Minimum direct gap and electron affinity computed for a set of films that contain sulfur

The table below lists the minimum direct gap and electron affinity of 9 films that contain sulfur, all calculated with r2SCAN in VASP 6.6.1. Before these calculations, all structures had been relaxed with PBEsol.

| crystal | crystal structure | film | minimum direct gap (eV) | electron affinity (eV) |
|---|---|---|---|---|
| MgCd3S4(010) | P2_1/m | 7.6 Å | 0.9 | 4.4 |
| AlPS4(100) | I-4 | 8.3 Å | 2.5 | 4.4 |
| Cd5TeSe2S2(100) | Imm2 | 8.6 Å | 2.0 | 4.0 |
| LiAlS2(11-20) | P3m1 | 11.3 Å | 3.0 | 3.5 |
| SnPb2S3(010) | Immm | 8.8 Å | 0.8 | 3.4 |
| MgCd3Te2S2(11-20) | R3m | 4.3 Å | 2.7 | 3.3 |
| MgS(10-10) | P6_3mc | 10.4 Å | 3.2 | 3.3 |
| Mg3TeSeS(11-20) | P3m1 | 6.4 Å | 2.9 | 2.9 |
| SrCa4S5(11-20) | R-3m | 4.0 Å | 3.3 | 1.7 |

The minimum direct gap ranges from 0.8 eV for SnPb2S3(010) up to 3.3 eV for SrCa4S5(11-20). On the whole, the minimum direct gap goes down as the electron affinity goes up. Expect some exceptions. For AlPS4(100) and SnPb2S3(010) the rule breaks down. The electron affinity is 4.4 eV for AlPS4(100) and 3.4 eV for SnPb2S3(010), while the minimum direct gap is 2.5 eV for AlPS4(100) and 0.8 eV for SnPb2S3(010), so the minimum direct gap of AlPS4(100) is larger.